Worked example: Poisson's ratio, Young's modulus, transverse speed of sound and volume per atom of crystals of three elements

The table lists the Poisson's ratio, Young's modulus, transverse speed of sound and volume per atom of 16 crystals of three elements. All values were calculated with r2SCAN in the unnamed code.

| crystal | structure | Poisson's ratio | Young's modulus (GPa) | transverse speed of sound (km/s) | volume per atom (Å³) |
|---|---|---|---|---|---|
| GaCd3C | Pm-3m | 0.41 | 38 | 1.38 | 19.629 |
| AgAuSn2 | P-3m1 | 0.37 | 57 | 1.46 | 23.180 |
| ZnHg3Se4 | P-43m | 0.36 | 44 | 1.48 | 27.698 |
| YSc3O6 | Pmn2_1 | 0.32 | 150 | 3.44 | 11.059 |
| GaIn3N4 | P3m1 | 0.31 | 165 | 3.06 | 14.535 |
| MgZn3O4 | Pm-3m | 0.29 | 229 | 3.80 | 9.622 |
| Zn3Te2Se | P3m1 | 0.29 | 68 | 2.18 | 26.599 |
| V2FeMo | Heusler | 0.29 | 307 | 3.82 | 12.853 |
| In2AsP | P3m1 | 0.29 | 81 | 2.48 | 27.088 |
| Sc3Ga2N5 | Immm | 0.27 | 303 | 4.70 | 10.603 |
| Al3CuPt | P3m1 | 0.26 | 202 | 3.31 | 15.403 |
| Ca3La3Pb2 | R-3m | 0.22 | 58 | 1.99 | 32.556 |
| Zr3CN2 | I4/mmm | 0.22 | 427 | 5.01 | 12.401 |
| Sc4InN5 | Immm | 0.21 | 355 | 5.30 | 11.635 |
| HfTa3C4 | Pm-3m | 0.20 | 571 | 4.12 | 11.391 |
| TiNbB4 | P6/mmm | 0.15 | 576 | 6.59 | 8.862 |

Of all the crystals, Ca3La3Pb2 has the largest volume per atom. It is 32.556 Å³. At the other end stands TiNbB4, with 8.862 Å³. Crystals with a higher transverse speed of sound mostly have a smaller volume per atom. Not every pair follows the trend. Take Zr3CN2 and MgZn3O4, with a transverse speed of sound of 5.01 km/s and 3.80 km/s. The volume per atom values are 12.401 Å³ and 9.622 Å³. So the volume per atom of Zr3CN2 is larger, against the trend. Compare In2AsP and GaCd3C as well. The transverse speed of sound is 2.48 km/s for In2AsP and 1.38 km/s for GaCd3C. The higher transverse speed of sound thus belongs to In2AsP. Even so, the volume per atom of In2AsP (27.088 Å³) is larger than that of GaCd3C (19.629 Å³).